In this round I calculated density and mean nearest-neighbour distance for 17 crystals that contain oxygen using UPET with PET-OMAD-S, and I list the values here. The mean atomic mass column is taken from the formulas and not from any of the runs.

```
crystal              mean atomic mass (u)  density (g/cm³)  mean nearest-neighbour distance (Å)
TaAlO4 (I4_1md)                     45.32              7.3                                1.907
WSn3O8 (Immm)                       55.66              7.5                                2.015
BiPO4 (Cmmm)                        50.66              7.3                                1.817
MgZn3O4 (R-3m)                      35.56              6.1                                2.122
WGeO4 (I4_1md)                      53.41              8.3                                1.964
TaAlGe2O6 (Fm-3m)                   44.92              6.7                                2.044
SrTa2Bi2O9 (I4/mmm)                 72.25              9.0                                2.101
KNaO (half-Heusler)                 26.03              2.4                                2.598
MoSeO (P2_13)                       63.64              7.4                                2.228
Zr3HfO8 (P-4m2)                     48.35              7.3                                2.065
NbVMo2O8 (P2/m)                     38.65              6.0                                1.952
TaNb2WO8 (P-1)                      56.55              8.2                                1.995
SiGeN2O (Cc)                        28.95              3.7                                1.699
Nb2O5 (Pbam)                        37.97              3.6                                1.847
CaMgO2 (P4/mmm)                     24.10              3.4                                2.268
TeSeO6 (P6/mmm)                     37.82              4.5                                1.874
Ge3PbO8 (Immm)                      46.09              7.2                                1.916
```

- In this table, the density and the mean nearest-neighbour distance show no clear connection.
- Among these results, SiGeN2O has the smallest mean nearest-neighbour distance (1.699 Å) and KNaO the largest mean nearest-neighbour distance (2.598 Å).
- Although BiPO4 (7.3 g/cm³) and MoSeO (7.4 g/cm³) are nearly equal in density, they differ clearly in mean nearest-neighbour distance, with 1.817 Å and 2.228 Å respectively.